## Crystals that contain tellurium, effective electron mass and mean nearest-neighbour distance

The table lists effective electron mass and mean nearest-neighbour distance for 16 crystals that contain tellurium, all calculated with r2SCAN+D3(BJ)-ATM in the unnamed code.

```
crystal             electron mass (mₑ)  mean nearest-neighbour distance (Å)
Te2H16C11 (P-1)                  2.499                                 1.20
TeH5C9ClO (P-1)                  3.079                                 1.29
TeH2C6S2I2 (P-1)                 0.661                                 1.52
TeSeO6 (R-3)                     0.489                                 1.81
CdMoTeO6 (P-42_1m)               1.660                                 1.86
LiTaTeO6 (Imma)                  0.649                                 1.99
Zn8Te2Se3S3 (P3m1)               0.162                                 2.40
Ga3InTe2Se2 (P3m1)               0.131                                 2.56
MoTeSe (R3m)                     0.608                                 2.60
TaCuAg2Te4 (P-42m)               1.008                                 2.62
In4TeSeS2 (P3m1)                 0.139                                 2.64
GaInTe2 (P6_3mc)                 0.276                                 2.68
Mg2Zn2CdTe5 (Imm2)               0.151                                 2.72
Na2LiCuTe2 (P-6m2)               0.131                                 2.82
In3BiTe5Se (Cm)                  0.360                                 2.88
ScSbTe3 (P2/m)                   0.355                                 2.92
```

There is a general tendency here for a larger mean nearest-neighbour distance to go with a smaller effective electron mass. Against the trend, In3BiTe5Se has an effective electron mass of 0.360 mₑ, larger than the 0.131 mₑ of Ga3InTe2Se2, even though its mean nearest-neighbour distance of 2.88 Å is larger than the 2.56 Å of Ga3InTe2Se2. The largest mean nearest-neighbour distance in the table is that of ScSbTe3 (2.92 Å), the smallest that of Te2H16C11 (1.20 Å).

Caution: some of these crystals exist only on paper, and the calculations cannot tell which of them can be made.